Exercise: longitudinal speed of sound, shear modulus, elastic constant C13 and minimum optical phonon frequency for a set of crystals of space group P4/mmm

For this exercise we take 8 crystals of space group P4/mmm and tabulate their longitudinal speed of sound, shear modulus, elastic constant C13 and minimum optical phonon frequency. Every value was calculated with PET-OMat-S, using UPET 0.3.1.

| crystal | longitudinal speed of sound (km/s) | shear modulus (GPa) | C13 (GPa) | min. optical phonon at Γ (cm⁻¹) |
|---|---|---|---|---|
| MoTeO6 | 8.625 | 132.8 | 4.5 | -321.6 |
| TaNbP2 | 5.663 | 73.1 | 74.2 | -157.6 |
| MgHf2IN3 | 4.741 | 59.6 | 41.6 | 39.3 |
| Co2Ni9Pt | 5.560 | 91.8 | 161.1 | 93.4 |
| Al5Co4Ru | 6.987 | 105.0 | 126.7 | 96.2 |
| AlRh2Ir | 5.549 | 119.9 | 175.1 | 114.4 |
| NbRu6Mo | 6.213 | 126.7 | 216.7 | 117.5 |
| ZnNi | 5.175 | 60.6 | 136.0 | 213.4 |

As a general tendency, where the longitudinal speed of sound is higher, the shear modulus is higher too. Compare TaNbP2 with AlRh2Ir: TaNbP2 has the higher longitudinal speed of sound, 5.663 km/s as against 5.549 km/s, and yet its shear modulus (73.1 GPa) is lower than that of AlRh2Ir (119.9 GPa). Of all the crystals listed, MoTeO6 has the highest shear modulus (132.8 GPa) and MgHf2IN3 the lowest (59.6 GPa). In the table, a negative phonon frequency stands for an imaginary one. An imaginary frequency tells us that the structure is not stable in this form.